### Mean nearest-neighbour distance, elastic constant C13, elastic constant C44 and bulk modulus of crystals that contain gallium

The table lists the mean nearest-neighbour distance, elastic constant C13, elastic constant C44 and bulk modulus of 10 crystals that contain gallium, calculated with SevenNet-0 in SevenNet 0.13.0.

| crystal | structure | mean nearest-neighbour distance (Å) | C13 (GPa) | C44 (GPa) | bulk modulus (GPa) |
|---|---|---|---|---|---|
| BaGa5 | P6/mmm | 2.88 | 30.6 | 1.41 | 39.2 |
| ScGaAu2Se4 | P-3m1 | 2.49 | 48.3 | 2.54 | 52.6 |
| EuAlGa3 | I4mm | 2.71 | 46.6 | 9.22 | 50.9 |
| GaAgO2 | R-3m | 2.05 | 69.8 | 14.21 | 127.7 |
| NbGa10Mo | R-3 | 2.76 | 102.8 | 17.55 | 86.2 |
| GaB3Sb2As2 | P3m1 | 2.18 | 56.8 | 24.56 | 94.3 |
| GaInO3 | R3c | 1.99 | 92.8 | 49.15 | 152.6 |
| ScZnGaC2 | P-4m2 | 2.23 | 83.6 | 59.08 | 139.1 |
| La2AlGaO6 | R-3 | 2.04 | 96.7 | 73.21 | 166.5 |
| ScGaN2 | R-3m | 2.18 | 114.7 | 86.04 | 206.5 |

The elastic constant C44 and the bulk modulus tend to rise together: a higher elastic constant C44 usually comes with a higher bulk modulus. EuAlGa3 runs against this tendency: its elastic constant C44 is higher than that of ScGaAu2Se4 (9.22 GPa against 2.54 GPa), yet its bulk modulus is lower (50.9 GPa against 52.6 GPa). Of all entries, ScGaN2 has the highest elastic constant C44, at 86.04 GPa, and BaGa5 the lowest elastic constant C44, at 1.41 GPa.